# Crystals that contain silicon: density of states near the Fermi level and mean nearest-neighbour distance

The table holds calculated density of states near the Fermi level and mean nearest-neighbour distance of 8 crystals that contain silicon. Method: PBEsol. Program: Quantum ESPRESSO 7.5.

```
crystal     structure  DOS within 0.2 eV of the Fermi level (states/eV per atom)  mean nearest-neighbour distance (Å)
Pd3W2MoSi3       I4mm                                                       0.85                                 2.62
SrCd2Si2        P-3m1                                                       0.59                                 2.74
ZrRuSi2        Pmc2_1                                                       0.47                                 2.49
VWSi4            C2/m                                                       0.33                                 2.55
SrAg2Si2       I4/mmm                                                       0.29                                 2.63
ZrTiSi2        Pmn2_1                                                       0.29                                 2.52
Co2NiSi6       I4/mmm                                                       0.24                                 2.29
ZnIn2SiO6      P4/mmm                                                       0.13                                 1.95
```

Where the mean nearest-neighbour distance is larger, the density of states near the Fermi level is mostly higher too. SrAg2Si2 does not follow this. Its mean nearest-neighbour distance is larger than that of ZrRuSi2, 2.63 Å against 2.49 Å. Yet its density of states near the Fermi level is lower: 0.29 states/eV per atom against 0.47 states/eV per atom.

Pd3W2MoSi3 and SrAg2Si2 almost match in mean nearest-neighbour distance (2.62 Å, 2.63 Å). In density of states near the Fermi level they differ clearly (0.85 states/eV per atom, 0.29 states/eV per atom). Pd3W2MoSi3 has the highest density of states near the Fermi level in the table, 0.85 states/eV per atom. The lowest density of states near the Fermi level belongs to ZnIn2SiO6, with 0.13 states/eV per atom.